The table lists the formation energy, volume per atom and density of states near the Fermi level of 11 crystals that contain zirconium, calculated with PBEsol in VASP. Unlike the other columns, the mean atomic mass is not a result of the calculations but of the formula.

```
crystal,structure,formation energy (eV/atom),volume per atom (Å³),mean atomic mass (u),DOS within 0.2 eV of the Fermi level (states/eV per atom)
Zr3Bi,P6_3/mmc,-0.2528,22.224,120.66,1.193
ZrVHg,I4mm,0.1004,18.271,114.25,1.060
ZrSnSe4,P-4m2,-0.6606,24.517,87.64,0.208
Zr6ZnCo,Pm-3,-0.0468,19.262,83.96,1.412
ZrHfCN,P2_1/m,-1.5306,12.042,73.93,0.254
ZrHfCN,P4/mmm,-1.5197,12.019,73.93,0.233
ZrRuPb2O6,R3m,-1.8136,13.174,70.27,0.302
ZrTiTa2N4,Pmm2,-1.5771,10.524,69.63,0.357
Zr5P3C2,R-3m,-1.1859,15.777,57.31,0.268
ZrTi2WN4,P2/m,-1.4824,10.060,53.35,0.418
Ca3ZrAs2C,P-6m2,-0.4985,23.710,53.33,0.430
```

Range of the formation energy: from -1.8136 eV/atom for ZrRuPb2O6 to 0.1004 eV/atom for ZrVHg. Crystals with a larger volume per atom mostly have a higher formation energy as well. An exception: the volume per atom of ZrSnSe4 is larger than that of ZrVHg (24.517 Å³ against 18.271 Å³), but its formation energy is lower (-0.6606 eV/atom against 0.1004 eV/atom). Of the crystals, 4 contain nitrogen. Their mean formation energy is -1.5274 eV/atom, against -0.6225 eV/atom for the others.